Crystals with the cubic perovskite structure that contain oxygen: band gap and mean nearest-neighbour distance

Here we collect the band gap and mean nearest-neighbour distance of 16 crystals with the cubic perovskite structure that contain oxygen. The values come from calculations with TM, run in VASP.

| crystal | band gap (eV) | mean nearest-neighbour distance (Å) |
|---|---|---|
| BaPbO3 | 0.00 | 2.332 |
| BaZrO3 | 3.26 | 2.278 |
| ZrGeO3 | 1.36 | 2.225 |
| SmAuO3 | 0.00 | 2.209 |
| HfGeO3 | 1.45 | 2.202 |
| GeSnO3 | 1.75 | 2.180 |
| KTaO3 | 2.20 | 2.167 |
| BaTiO3 | 1.90 | 2.166 |
| SrRuO3 | 0.00 | 2.141 |
| SrTiO3 | 1.95 | 2.124 |
| TiGeO3 | 1.99 | 2.093 |
| LaCuO3 | 0.00 | 2.083 |
| SmCuO3 | 0.00 | 2.054 |
| YCuO3 | 0.00 | 2.036 |
| LuCuO3 | 0.00 | 2.025 |
| GeSiO3 | 2.40 | 1.937 |

Of all crystals here, BaPbO3 has the largest mean nearest-neighbour distance, with 2.332 Å. At the other end is GeSiO3, with 1.937 Å. The mean nearest-neighbour distance and the band gap show no clear relation in this table.